Calculated maximum zone-centre phonon frequency without LO shift, formation energy and longitudinal speed of sound of crystals of space group Immm

Calculated values of maximum zone-centre phonon frequency without LO shift, formation energy and longitudinal speed of sound follow for 11 crystals of space group Immm. Method: PET-OMat-S. Program: UPET 0.3.1.

| crystal | max. phonon at Γ, no LO shift (cm⁻¹) | formation energy (eV/atom) | longitudinal speed of sound (km/s) |
|---|---|---|---|
| Zr2Hf2TiN5 | 555 | -1.784 | 6.7 |
| HfTi2N3 | 569 | -1.781 | 7.3 |
| HfTi4N5 | 584 | -1.776 | 8.0 |
| Ti4NbN5 | 561 | -1.608 | 8.9 |
| La5As4P | 224 | -1.564 | 4.4 |
| Ag3BrCl2 | 153 | -0.522 | 3.0 |
| CoNi4Si10 | 394 | -0.389 | 6.5 |
| Ru2MoSi6 | 421 | -0.324 | 6.4 |
| Ni4PdSi10 | 394 | -0.314 | 6.2 |
| MnCoNi5Pt | 273 | -0.094 | 5.3 |
| VCo2 | 249 | -0.070 | 5.9 |

The maximum zone-centre phonon frequency without LO shift ranges from 153 cm⁻¹ for Ag3BrCl2 to 584 cm⁻¹ for HfTi4N5. The tendency is for the longitudinal speed of sound to be higher in crystals whose maximum zone-centre phonon frequency without LO shift is higher. One exception: HfTi2N3 has a higher maximum zone-centre phonon frequency without LO shift than Ti4NbN5, 569 cm⁻¹ against 561 cm⁻¹, but a lower longitudinal speed of sound, 7.3 km/s against 8.9 km/s. Mean maximum zone-centre phonon frequency without LO shift: 567 cm⁻¹ for the 4 crystals that contain nitrogen, 301 cm⁻¹ for the rest.